# Calculated values of energy above the bulk and ionisation energy for sheets that contain bromine

Using the unnamed code with r2SCAN+rVV10, the energy above the bulk and ionisation energy were calculated for 7 sheets that contain bromine, and the table below presents them side by side.

| crystal | form | energy above the bulk (J/m²) | ionisation energy (eV) |
|---|---|---|---|
| CrBr2 | 4 layers | 0.22 | 5.254 |
| GeSnI2Br2 | single layer | 0.19 | 5.975 |
| CrSBr | 2 layers | 0.25 | 6.415 |
| NiBr2 | 3 layers | 0.24 | 6.591 |
| LiBiBr2Cl2 | 5 layers | 0.24 | 7.021 |
| PbBr2 | single layer | 0.17 | 7.267 |
| AlBr3 | 2 layers | 0.21 | 7.306 |

For this set of crystals, the ionisation energy and the energy above the bulk vary largely independently of one another. PbBr2 and AlBr3 have nearly the same ionisation energy, 7.267 eV and 7.306 eV, yet their energy above the bulk differs clearly, at 0.17 J/m² and 0.21 J/m² respectively.